This page collects calculated values of mean nearest-neighbour distance and shear modulus for 6 crystals that contain tungsten. All calculations were carried out in UPET with PET-OMat-S.

| crystal | structure | mean nearest-neighbour distance (Å) | shear modulus (GPa) |
|---|---|---|---|
| Ti2InW | P4/mmm | 2.79 | 69.1 |
| TaW2Mo | C2/m | 2.77 | 100.3 |
| AgW3 | P2/m | 2.70 | 67.1 |
| W3MoSi7Ge | Pm | 2.61 | 152.4 |
| WMo2Si6 | C222 | 2.56 | 131.8 |
| ZrHf2WC4 | C2/m | 2.26 | 180.9 |

The mean nearest-neighbour distances range from 2.26 Å for ZrHf2WC4 to 2.79 Å for Ti2InW. Taken as a whole, the entries with a higher shear modulus show a smaller mean nearest-neighbour distance in most cases. The trend does not hold for Ti2InW and AgW3. Although the shear modulus of Ti2InW is higher (69.1 GPa compared with 67.1 GPa), its mean nearest-neighbour distance of 2.79 Å is larger than the 2.70 Å of AgW3.